**Calculated volume per atom, maximum zone-centre phonon frequency without LO shift and minimum optical phonon frequency for crystals of three elements**

The volume per atom, maximum zone-centre phonon frequency without LO shift and minimum optical phonon frequency below were calculated for 11 crystals of three elements with r2SCAN+D3(BJ)-ATM, using the unnamed code.

| crystal | structure | volume per atom (Å³) | max. phonon at Γ, no LO shift (cm⁻¹) | min. optical phonon at Γ (cm⁻¹) |
|---|---|---|---|---|
| SbI3Cl8 | P-1 | 32.011 | 356.3 | 40 |
| HfSnO4 | F-43m | 29.346 | 978.3 | -29 |
| Ca4Bi2O | I4/mmm | 26.040 | 327.6 | 63 |
| Al5GaP6 | P31m | 20.314 | 446.2 | 103 |
| MgZn3S4 | P3m1 | 20.090 | 399.0 | 52 |
| YCuO2 | P6_3/mmc | 15.198 | 739.1 | 37 |
| BaTiO3 | R3m | 12.900 | 535.8 | 174 |
| MgZnO2 | R3m | 11.720 | 561.4 | 120 |
| Sc4InN5 | C2/m | 11.544 | 615.3 | 135 |
| AlGaO3 | C2/m | 9.956 | 811.6 | 132 |
| ZnCO3 | R-3c | 9.289 | 1420.3 | 155 |

In most cases, a crystal with a higher minimum optical phonon frequency has a smaller volume per atom. Compare Ca4Bi2O and YCuO2: the minimum optical phonon frequency of Ca4Bi2O is higher (63 cm⁻¹ against 37 cm⁻¹), but its volume per atom is larger (26.040 Å³ against 15.198 Å³). The largest volume per atom belongs to SbI3Cl8 at 32.011 Å³, the smallest volume per atom to ZnCO3 at 9.289 Å³.

In this table a negative frequency denotes an imaginary mode. Its presence means the structure is unstable as given.